### Computed density and maximum zone-centre phonon frequency without LO shift across crystals of space group Pmm2 that contain silicon

We report the density and maximum zone-centre phonon frequency without LO shift of 9 crystals of space group Pmm2 that contain silicon, calculated at the MACE-MPA-0 level with MACE. Mean atomic mass is derived from composition, not from the calculations.

```
crystal	density (g/cm³)	max. phonon at Γ, no LO shift (cm⁻¹)	mean atomic mass (u)
ZrSiC2	4.945	819.23	36
TiVSi2	4.703	380.70	39
Zr2HfSiO8	6.436	711.94	43
ZrTi3Si4	4.612	368.24	43
ZrHfV2Si4	6.415	374.79	60
HfTi2TaSi4	7.543	370.99	71
Ti2Ta2Si3Ge	8.046	351.52	77
Ta2WSi4Ge	9.827	244.06	91
Pd8SiGe3	10.017	310.23	91
```

With 819.23 cm⁻¹, the maximum zone-centre phonon frequency without LO shift of ZrSiC2 is the highest in the set. At the other end, Ta2WSi4Ge has 244.06 cm⁻¹. Crystals with a higher mean atomic mass tend to have a lower maximum zone-centre phonon frequency without LO shift. For ZrHfV2Si4 and ZrTi3Si4, the trend is reversed: 60 u against 43 u in mean atomic mass, but 374.79 cm⁻¹ against 368.24 cm⁻¹ in maximum zone-centre phonon frequency without LO shift, so the maximum zone-centre phonon frequency without LO shift of ZrHfV2Si4 is higher. As with any such calculation, the results leave open whether all of these crystals can be made. Several exist only on paper.